**Crystals that contain fluorine: band gap and effective electron mass**

So far, 7 crystals that contain fluorine have been calculated with PBE in FLEUR MaX-R8.1, and their band gap and effective electron mass are listed in the table. The crystal structures used here had been relaxed beforehand with LDA. The column of mean atomic masses follows from each formula and needs no calculation.

```
crystal    structure  band gap (eV)  electron mass (mₑ)  mean atomic mass (u)
Cs2RbBiF6      Fm-3m            4.7               0.960                 67.43
AgBiF4          R-3m            2.4               0.792                 65.47
Cs2AgBiF6      Fm-3m            2.6               0.743                 69.67
CaF2        fluorite            7.8               0.558                 26.02
MgZnF4          Cmmm            5.2               0.507                 27.61
Cs2TlBiF6      Fm-3m            2.5               0.428                 79.32
Cs2InBiF6      Fm-3m            1.5               0.374                 70.36
```

- Crystals with a higher mean atomic mass mostly have a smaller band gap, though not in every case.
- Against this trend, Cs2AgBiF6 has a higher mean atomic mass than AgBiF4 (69.67 u and 65.47 u), but its band gap of 2.6 eV is larger than the 2.4 eV of AgBiF4.
- The largest band gap in the table belongs to CaF2, at 7.8 eV, and the smallest to Cs2InBiF6, at 1.5 eV.
- Taking the 4 crystals that contain caesium separately, their mean band gap is 2.8 eV, and that of the others 5.1 eV.